The table below lists the distance to the site's neighbours, maximum atomic spin moment, density of states near the Fermi level and change in volume per atom of 12 point defects in crystals that contain iron, calculated with PBE in the unnamed code.

| crystal | crystal structure | defect | mean distance to neighbours (Å) | max. spin moment of an atom (μB) | DOS within 0.4 eV of the Fermi level (states/eV per atom) | change in volume (%) |
|---|---|---|---|---|---|---|
| Fe | bcc | Pt-doped, cell of 32 atoms | 2.533 | 2.392 | 0.9 | 2.6 |
| AlGaFeCo | P4mm | Cd-doped, cell of 32 atoms | 2.578 | 0.762 | 0.8 | 1.9 |
| Fe3Co4Ni5 | Pmmm | 10% Ga | 2.539 | 2.722 | 0.9 | 1.0 |
| FeNi2 | I4/mmm | Ru-doped, cell of 27 atoms | 2.532 | 2.718 | 1.1 | 0.8 |
| Fe2CoNi3Pt2 | C2/m | 25% Zn | 2.628 | 2.960 | 0.9 | 0.7 |
| MnFe2Co | P2/m | 12.5% Ni | 2.474 | 2.435 | 1.2 | 0.7 |
| MnFeNi5Pt | Pmm2 | Au-doped, cell of 32 atoms | 2.672 | 3.415 | 0.8 | 0.6 |
| FePt3 | P4/mmm | Au-doped, cell of 32 atoms | 2.792 | 3.348 | 1.0 | 0.5 |
| Fe2Ni3 | R-3m | 16.7% Mn | 2.510 | 2.579 | 1.3 | 0.5 |
| TaFe2 | P6_3/mmc | Nb-doped, cell of 36 atoms | 2.842 | 1.368 | 1.3 | 0.1 |
| FeCo | C2/m | 8.33% Ni | 2.476 | 2.694 | 0.8 | 0.0 |
| HfFe2 | cubic Laves | Co-doped, cell of 24 atoms | 2.474 | 1.941 | 0.8 | -0.1 |

For these crystals, knowing the distance to the site's neighbours tells you little about the change in volume per atom.